For this sheet I ran r2SCAN calculations in the unnamed plane-wave code on 14 crystals that contain gallium. The table gives the resulting band gap and effective hole mass.

\begin{tabular}{lrrr}
\hline
crystal & structure & band gap (eV) & hole mass (mₑ) \\
\hline
ScAlGa6O12 & P1 & 3.487 & 4.64 \\
Mg2GaCuSe4 & I-42m & 1.431 & 0.65 \\
Al2GaIn3N6 & C2/m & 1.890 & 0.58 \\
LiGa2AgSe4 & I-4 & 1.781 & 0.48 \\
GaCu2BS4 & I-42m & 1.024 & 0.46 \\
GaInBN3 & P3m1 & 1.227 & 0.38 \\
YScGaN3 & C2/c & 1.362 & 0.34 \\
Sc4AlGa2InN8 & P2/m & 1.332 & 0.33 \\
Al2Ga3InP6 & Cm & 0.860 & 0.30 \\
Ga3B2P5 & R3m & 0.843 & 0.26 \\
Ga2CuAgTe2S2 & C2 & 0.769 & 0.25 \\
Al2Ga2As3P & P-4m2 & 1.587 & 0.24 \\
Ga3In2AsN4 & P1 & 0.588 & 0.17 \\
AlGa3InAs5 & R3m & 0.527 & 0.15 \\
\hline
\end{tabular}

Among these crystals, the band gap of ScAlGa6O12 is largest, at 3.487 eV, while that of AlGa3InAs5 is smallest, at 0.527 eV. In most cases, the crystal with the larger band gap also has the larger effective hole mass. I note an exception in Al2Ga2As3P and GaCu2BS4: Al2Ga2As3P has the larger band gap (1.587 eV, against 1.024 eV for GaCu2BS4), while its effective hole mass of 0.24 mₑ is smaller than the 0.46 mₑ of GaCu2BS4. Of the crystals in the table, 3 contain scandium. Their mean band gap is 2.060 eV, against 1.139 eV for the remaining ones.

A calculation of this type does not tell me whether a crystal can be made, and some of those listed exist only on paper.